Results: band gaps of crystals of space group C2/c that contain germanium

For 6 crystals of space group C2/c that contain germanium, we calculated the band gaps with PBE in VASP 6.6.1, and the results are collected below. For the structures, we used geometries relaxed with PBEsol. The mean atomic mass was worked out from the formula of each crystal, not from the calculations.

\begin{tabular}{lrr}
\hline
crystal & band gap (eV) & mean atomic mass (u) \\
\hline
TiSiGe & 0.000 & 49.5 \\
ZrSiGe & 0.000 & 64.0 \\
SiGe & 0.521 & 50.4 \\
Ge2SnO6 & 2.237 & 40.0 \\
MgGeO3 & 2.513 & 29.0 \\
Al2Ge2O7 & 3.613 & 28.3 \\
\hline
\end{tabular}

Taking only the 3 crystals that contain oxygen, the mean band gap is 2.788 eV. For the others it is 0.174 eV. There is a general tendency here: where the mean atomic mass is higher, the band gap is usually smaller. This does not hold for SiGe and TiSiGe. The mean atomic mass of SiGe is higher (50.4 u against 49.5 u), but its band gap of 0.521 eV is larger than the 0.000 eV of TiSiGe.